## Change in volume per atom, maximum gap near the Fermi level and distance to the site's neighbours of mercury-doped crystals

Using the unnamed code at the r2SCAN+rVV10 level, we obtain the change in volume per atom, maximum gap near the Fermi level and distance to the site's neighbours for 9 mercury-doped crystals. The table below summarizes them.

| crystal | crystal structure | defect | change in volume (%) | max. gap near the Fermi level (eV) | mean distance to neighbours (Å) |
|---|---|---|---|---|---|
| GaCdSbS | R3m | Hg-doped, cell of 28 atoms | 1.098 | 0.20 | 2.6877 |
| InGaZnO4 | R3m | Hg-doped, cell of 28 atoms | 3.496 | 0.65 | 2.1378 |
| GeBi2Te4 | R-3m | Hg-doped, cell of 28 atoms | −1.205 | 0.92 | 3.3394 |
| AlGaIn2O6 | R3 | Hg-doped, cell of 40 atoms | 3.391 | 1.55 | 2.2307 |
| ZnSe | zinc blende | Hg-doped, cell of 54 atoms | 0.969 | 1.72 | 2.6145 |
| ZnS | P6_3mc | Hg-doped, cell of 32 atoms | 1.791 | 2.36 | 2.4989 |
| SrAlGaS4 | P4/nbm | Hg-doped, cell of 28 atoms | 0.510 | 2.61 | 2.4997 |
| ScAlGaInO6 | R3 | Hg-doped, cell of 40 atoms | 3.528 | 2.66 | 2.2368 |
| LiNbO3 | R-3 | Hg-doped, cell of 40 atoms | 4.886 | 3.19 | 2.4296 |

For the distance to the site's neighbours, Hg-doped GeBi2Te4 marks the upper end of the table at 3.3394 Å, and Hg-doped InGaZnO4 marks the lower end at 2.1378 Å. As a rule, though not without exception, the crystals with the larger distance to the site's neighbours show the smaller change in volume per atom.

One exception concerns Hg-doped GaCdSbS and Hg-doped SrAlGaS4: Hg-doped GaCdSbS has the larger distance to the site's neighbours, 2.6877 Å compared with 2.4997 Å, but its change in volume per atom, 1.098 %, is larger than the 0.510 % of Hg-doped SrAlGaS4. Another exception involves Hg-doped LiNbO3 and Hg-doped InGaZnO4. Although Hg-doped LiNbO3 has the larger distance to the site's neighbours of the two, 2.4296 Å compared with 2.1378 Å, its change in volume per atom (4.886 %) is larger than that of Hg-doped InGaZnO4 (3.496 %). The 3 crystals that contain indium have a mean distance to the site's neighbours of 2.2018 Å, the others one of 2.6783 Å.